### Change in volume per atom and distance to the site's neighbours computed for a set of bromine-doped crystals that contain selenium

The table lists the change in volume per atom and distance to the site's neighbours of 13 bromine-doped crystals that contain selenium, calculated with MACE-MPA-0+D3(BJ) in MACE 0.3.16.

```
crystal     crystal structure                                                                defect  change in volume (%)  mean distance to neighbours (Å)
SiSeS                    Pban                                            Br-doped, cell of 48 atoms                 -1.53                           2.4229
W3MoSe8                  Pmm2                                            Br-doped, cell of 24 atoms                  0.91                           2.5821
WMoSe2S2                P-6m2                                            Br-doped, cell of 24 atoms                  1.88                           2.5909
WMo3Se2S6                P3m1                                            Br-doped, cell of 36 atoms                  0.69                           2.6200
WMoSe3S                  P3m1                                            Br-doped, cell of 24 atoms                  1.80                           2.6288
WMo3Te2Se6               P3m1                                            Br-doped, cell of 36 atoms                 -0.14                           2.6570
Mo2TeSe3                 P3m1                                            Br-doped, cell of 24 atoms                  1.22                           2.6595
W2TeSe2S                 P3m1                                            Br-doped, cell of 24 atoms                  1.98                           2.7119
ZnCdSeS                  P3m1                                            Br-doped, cell of 36 atoms                  1.08                           2.7643
In4Te2SeS                P3m1                                            Br-doped, cell of 32 atoms                  0.10                           2.8291
SnSeS                    P3m1                                            Br-doped, cell of 27 atoms                  2.28                           2.8816
Sb2TeSe2                  R3m                                            Br-doped, cell of 35 atoms                  0.66                           3.0295
Bi4Se3                   R-3m  Br-doped, +0.8% biaxial strain in the (0001) plane, cell of 28 atoms                  0.71                           3.1757
```

In this set, the distance to the site's neighbours does not follow the change in volume per atom in any clear way. Br-doped SnSeS has the largest change in volume per atom in the set, 2.28 %, while Br-doped SiSeS has the smallest change in volume per atom, -1.53 %.